# Calculated band gaps of crystals that contain bismuth

For this exercise we took 10 crystals that contain bismuth and calculated their band gaps with LAK, using VASP. The results are in the table. Before these calculations, the crystal structures had been relaxed with rev-vdW-DF2. Unlike the other columns, the mean atomic mass needed no calculation. We worked it out from the formula.

```
crystal      structure  band gap (eV)  mean atomic mass (u)
Ba2TaBiO6         Pmm2           2.29                    76
InBiS2            P3m1           1.26                    97
In2GeBi2S7       P-3m1           0.85                    79
CuBiNCl            R3m           0.51                    80
GeBi2Se4           R3m           0.45                   115
SnBiSbTe4          R3m           0.42                   137
In2GeBi2Se7      P-3m1           0.36                   106
GeBiSbTe4          R3m           0.24                   131
AlAuBi2Se5        P3m1           0.00                   115
In2GeBi2Te7      P-3m1           0.00                   134
```

In the series In2GeBi2S7 0.85 eV, In2GeBi2Se7 0.36 eV, In2GeBi2Te7 0.00 eV, only one element changed, each time to the next one down the same group. Each step lowered the band gap. When we sorted the crystals by mean atomic mass, the band gap mostly went the other way: where the mean atomic mass was higher, the band gap was usually smaller. The trend breaks for SnBiSbTe4 and AlAuBi2Se5. Although the mean atomic mass of SnBiSbTe4 is higher (137 u, compared with 115 u for AlAuBi2Se5), the band gap of SnBiSbTe4 is larger (0.42 eV, compared with 0.00 eV).